# Computed magnetocrystalline anisotropy energy and density of states near the Fermi level in crystals of three elements

The table lists the magnetocrystalline anisotropy energy and density of states near the Fermi level of 7 crystals of three elements, calculated with LDA in GPAW 26.7.0. The geometries come from an earlier relaxation with PBEsol.

| crystal | structure | magnetic anisotropy, positive for an easy axis (meV/atom) | DOS within 0.2 eV of the Fermi level (states/eV per atom) |
|---|---|---|---|
| CaMn2Bi2 | P-3m1 | -1.26 | 1.353 |
| CaMn2Sb2 | P-3m1 | -0.19 | 1.125 |
| FeNiPd2 | P4/mmm | -0.05 | 0.885 |
| CrNiGe | P6_3/mmc | 0.00 | 0.815 |
| MnAlCo2 | Heusler | 0.00 | 0.531 |
| CrCoGe | P6_3/mmc | 0.02 | 1.267 |
| Co2PdPt | Pmmm | 0.41 | 1.196 |

The magnetocrystalline anisotropy energy does not follow the density of states near the Fermi level in any clear way for these crystals.